To get a feel for how such data can be read, we start from a table of 11 crystals of two elements. Their densities were calculated with PBE in the unnamed plane-wave code. The mean atomic mass in the table is not a result of the calculations. It follows directly from the chemical formula. As a rule, volumes from PBE are slightly larger than measured values, so the densities are a little too low.

| crystal | structure | mean atomic mass (u) | density (g/cm³) |
|---|---|---|---|
| MgO3 | Im-3m | 18.1 | 3.29 |
| BP | P4_132 | 20.9 | 1.84 |
| CaO | P6_3/mmc | 28.0 | 2.79 |
| B5As2 | Amm2 | 29.1 | 3.91 |
| Li2Se | antifluorite | 31.0 | 2.85 |
| GaN | Pnma | 41.9 | 5.14 |
| RbAs2 | Fmmm | 78.4 | 2.81 |
| Mg2Ir | R-3m | 80.3 | 7.61 |
| Cu3Au | Cu3Au type | 96.9 | 11.91 |
| Ta2Mo | Immm | 152.6 | 12.39 |
| Os3Bi | I4/mmm | 194.9 | 19.60 |

The mean atomic mass and the density generally go up together here: where the mean atomic mass is higher, the density is usually higher too. An exception can be found in RbAs2 and B5As2. With 78.4 u, RbAs2 has a higher mean atomic mass than B5As2 with 29.1 u, yet its density (2.81 g/cm³) is lower than the density of B5As2 (3.91 g/cm³). The heavier atoms of RbAs2 would, on their own, make it denser than B5As2. They are, however, spread over more space, 46.33 Å³ per atom compared with 12.38 Å³, and since density is mean atomic mass over volume per atom, this is why RbAs2 ends up the less dense crystal. If we sort the table by density, Os3Bi comes out on top with 19.60 g/cm³, and BP sits at the bottom with 1.84 g/cm³.